# Comparing volume per atom and maximum atomic spin moment across crystals with the cubic perovskite structure

The table below lists the volume per atom and maximum atomic spin moment of 10 crystals with the cubic perovskite structure, all calculated with r2SCAN+rVV10 in VASP.

| crystal | volume per atom (Å³) | max. spin moment of an atom (μB) |
|---|---|---|
| BaRuO3 | 13.05 | 1.6 |
| VAlO3 | 9.22 | 2.2 |
| SrCrO3 | 11.08 | 1.9 |
| MnBiO3 | 11.50 | 3.6 |
| RuBiO3 | 12.27 | 0.9 |
| KCoF3 | 12.96 | 2.8 |
| SrMnO3 | 10.89 | 2.7 |
| KNiF3 | 12.68 | 1.8 |
| FeBiTe3 | 27.46 | 2.8 |
| LaFeTe3 | 28.57 | 3.0 |

The volume per atom ranges from 9.22 Å³ for VAlO3 up to 28.57 Å³ for LaFeTe3. Knowing the maximum atomic spin moment of a crystal in this table does not tell us much about its volume per atom.